**Crystals of three elements: Fermi velocity and density of states near the Fermi level**

Here you will find calculated values of the Fermi velocity and density of states near the Fermi level for 16 crystals of three elements. The calculations were done with revTPSS in VASP. The crystal structures had been relaxed with r2SCAN before these calculations were made. The mean atomic mass in the table is not a result of the calculations. It follows directly from the chemical formula.

```
crystal            mean Fermi velocity (×10⁵ m/s)  mean atomic mass (u)  DOS within 0.2 eV of the Fermi level (states/eV per atom)
MgCuO2 (R3m)                                 1.92                 29.96                                                      0.726
CuPd2Sn (Heusler)                            9.14                 98.77                                                      0.386
Al2CuPt (P4mm)                               8.03                 78.15                                                      0.327
CuSbS2 (R3m)                                 4.65                 62.36                                                      0.555
Hf2CN (R-3m)                                 9.11                 95.75                                                      0.221
V2SiC (R-3m)                                 2.83                 35.49                                                      0.960
YTlAu2 (Heusler)                             8.56                171.81                                                      0.433
Nb2SiC (R-3m)                                4.46                 56.48                                                      0.646
Al2CuIr (P4mm)                               4.26                 77.43                                                      0.405
GaCuS2 (R-3m)                                4.00                 49.35                                                      0.330
V2SiGe (Pmmm)                                4.23                 50.65                                                      0.709
CoPtW2 (Pmm2)                                4.52                155.42                                                      0.562
Ta2SiC (R-3m)                                5.24                100.50                                                      0.649
TaCo2Rh (P4/mmm)                             3.31                100.43                                                      0.727
Al2NiCu (P4mm)                               6.60                 44.05                                                      0.313
CuRu2Sn (Heusler)                            3.45                 96.10                                                      1.212
```

The highest Fermi velocity in the table belongs to CuPd2Sn, at 9.14 ×10⁵ m/s. The lowest belongs to MgCuO2, at 1.92 ×10⁵ m/s. In most cases, a crystal whose density of states near the Fermi level is higher has a Fermi velocity that is lower, although there are exceptions.

Ta2SiC and GaCuS2 go against this tendency. The density of states near the Fermi level of Ta2SiC (0.649 states/eV per atom) is higher than that of GaCuS2 (0.330 states/eV per atom), yet its Fermi velocity (5.24 ×10⁵ m/s) is higher than the Fermi velocity of GaCuS2 (4.00 ×10⁵ m/s). Although Al2CuPt and GaCuS2 are almost equal in density of states near the Fermi level (0.327 states/eV per atom against 0.330 states/eV per atom), the Fermi velocity of Al2CuPt is 8.03 ×10⁵ m/s and that of GaCuS2 is 4.00 ×10⁵ m/s. Consider V2SiC 2.83 ×10⁵ m/s, Nb2SiC 4.46 ×10⁵ m/s, Ta2SiC 5.24 ×10⁵ m/s. Here a single element moves down its group, and the Fermi velocity goes up with every step.